Crystals that contain zinc: volume per atom and effective hole mass

This table holds 12 crystals that contain zinc. For each one it gives the volume per atom and effective hole mass, as calculated with PBEsol in VASP.

```
crystal             volume per atom (Å³)  hole mass (mₑ)
HfZnGeSnO6 (R3)                     12.1           2.426
Zn5CdW2N8 (P1)                      12.6           1.384
Hf2ZnHgO6 (R32)                     12.2           1.381
K4ZnCd3O6 (P1)                      17.3           0.619
MgZn6HgS8 (P3m1)                    20.3           0.518
Mg3Zn5CdSe9 (P31m)                  24.2           0.278
Zn4Be2Te2Se3S (Cm)                  21.8           0.261
Zn3HgSe2S2 (Amm2)                   22.3           0.185
SrZn2AsP (P3m1)                     20.9           0.166
MgZn3Hg2Se6 (P1)                    25.0           0.146
ZnCd3Te2Se2 (Amm2)                  29.6           0.124
ZnSnAsP (P-4)                       23.6           0.068
```

The volume per atom is largest for ZnCd3Te2Se2 (29.6 Å³) and smallest for HfZnGeSnO6 (12.1 Å³). The table shows a trend. When the effective hole mass is larger, the volume per atom is mostly smaller.

Compare Mg3Zn5CdSe9 and SrZn2AsP: effective hole mass 0.278 mₑ and 0.166 mₑ, volume per atom 24.2 Å³ and 20.9 Å³. Here the crystal with the larger effective hole mass has the larger volume per atom, against the trend. The volume per atom averages 13.9 Å³ over the 3 crystals that contain oxygen. Over the other crystals it averages 22.3 Å³. A calculated result does not mean the crystal can be made. Some of the crystals here are known only on paper.